## Crystals that contain oxygen compared by mean nearest-neighbour distance, density and Poisson's ratio

Each row of the table is one of 9 crystals that contain oxygen, and the columns give the mean nearest-neighbour distance, density and Poisson's ratio. These values were obtained by calculation with MACE-MPA-0+D3(BJ) in MACE.

```
crystal	mean nearest-neighbour distance (Å)	density (g/cm³)	Poisson's ratio
HfIn2SiO7 (Cm)	1.839	6.008	0.3367
Ta3NbN4O4 (Cm)	1.956	7.617	0.3635
MgHfTiO5 (Amm2)	1.961	5.535	0.3045
NbCuO3 (Cc)	1.963	5.978	0.3886
Mg2Zn5CdO8 (Pm)	1.990	5.085	0.3672
LuGaIn2O6 (R3)	2.066	7.758	0.3189
HfO2 (P2_1/c)	2.073	10.074	0.2998
Na2ZnSnO4 (P1)	2.147	5.251	0.2623
Sr6SnPbO2 (P4/mmm)	2.764	5.495	0.1864
```

A crystal with a larger mean nearest-neighbour distance will, more often than not, have a lower Poisson's ratio. The trend breaks for NbCuO3 and HfIn2SiO7: NbCuO3 has a larger mean nearest-neighbour distance (1.963 Å, against 1.839 Å for HfIn2SiO7), but the Poisson's ratio of NbCuO3 is higher, at 0.3886 against 0.3367. Judging by mean nearest-neighbour distance alone, you might expect the trend to hold for Mg2Zn5CdO8 and MgHfTiO5, since Mg2Zn5CdO8 has the larger mean nearest-neighbour distance (1.990 Å against 1.961 Å). It does not hold here either: the Poisson's ratio of Mg2Zn5CdO8, 0.3672, is higher than the 0.3045 found for MgHfTiO5.